## Crystals that contain hafnium compared by density and Fermi velocity

The 9 crystals that contain hafnium in the table below are compared by their density and Fermi velocity. Every entry is a calculated value, obtained with PBEsol as implemented in Quantum ESPRESSO.

| crystal | density (g/cm³) | mean Fermi velocity (×10⁵ m/s) |
|---|---|---|
| HfN (WC type) | 13.7 | 3.48 |
| HfTa3 (P-6m2) | 16.0 | 3.65 |
| HfAlNi2 (Heusler) | 9.8 | 3.94 |
| HfNb (CsCl type) | 11.8 | 4.33 |
| HfRu3 (Cu3Au type) | 13.5 | 4.50 |
| HfZn3 (Cu3Au type) | 9.9 | 4.95 |
| CaHfZnIr (F-43m) | 10.8 | 5.49 |
| HfNbCN (P-6m2) | 9.3 | 6.06 |
| HfVB2 (P4/mmm) | 8.9 | 6.12 |

Of all the entries, HfVB2 shows the highest Fermi velocity and HfN the lowest: 6.12 ×10⁵ m/s against 3.48 ×10⁵ m/s. Where the density is higher, the Fermi velocity is generally lower. One departure from the rule concerns HfRu3 and HfAlNi2. Although HfRu3 has the higher density (13.5 g/cm³, compared with 9.8 g/cm³), its Fermi velocity of 4.50 ×10⁵ m/s is higher than the 3.94 ×10⁵ m/s of HfAlNi2.